**Table of point defects in crystals that contain oxygen with change in volume per atom and distance to the site's neighbours**

The table lists change in volume per atom and distance to the site's neighbours for 19 point defects in crystals that contain oxygen. I calculated all values with MACE-MPA-0 in MACE.

```
crystal    crystal structure                                                               defect  change in volume (%)  mean distance to neighbours (Å)
Ba2PbO4               I4/mmm                                                                25% F                 9.874                             2.49
Al2SiGeO7                 Cm                                           Sb-doped, cell of 44 atoms                 2.097                             1.90
MgGeO3                   R-3                                           Cu-doped, cell of 40 atoms                 0.242                             2.14
Al2O3                   R-3c                                            H-doped, cell of 40 atoms                 0.073                             2.00
ZrO2                    Ccce  Nb-doped, +1.5% biaxial strain in the (110) plane, cell of 24 atoms                −0.454                             1.95
Al4Bi2O9                Pbam                                           Pb-doped, cell of 30 atoms                 0.263                             2.35
Na2TaNbO6                 R3                                            N-doped, cell of 30 atoms                 0.792                             2.00
Zn6CdO7                 C2/m                                                              7.14% N                −0.141                             2.17
SiGeSn2O8               Cmmm                                           Bi-doped, cell of 24 atoms                 3.535                             2.18
Ba2TiNbO6             P4/mmm                                                             12.5% La                −0.610                             2.84
LaBO3                 P2_1/m                                            N-doped, cell of 30 atoms                 1.557                             1.43
ScAlO3                    R3                                           Zr-doped, cell of 40 atoms                 0.082                             2.16
Sr2LaRuO6                R-3                                           Hf-doped, cell of 40 atoms                −3.946                             2.10
AlGaGeO5                  Pc                                           Sn-doped, cell of 32 atoms                 2.286                             2.10
CuO                 P4_2/mmc                                                              12.5% N                −1.032                             1.91
FeBO3                   R-3c                                           Zn-doped, cell of 40 atoms                 0.309                             2.13
Ca2SiO4               I4/mmm                                            H-doped, cell of 35 atoms                 0.946                             1.83
LuGaO3                P6_3cm                                           Sn-doped, cell of 30 atoms                −0.253                             2.24
WO3                     Im-3                                                             12.5% Nb                 0.781                             1.98
```

In this table the change in volume per atom does not follow the distance to the site's neighbours in any clear way.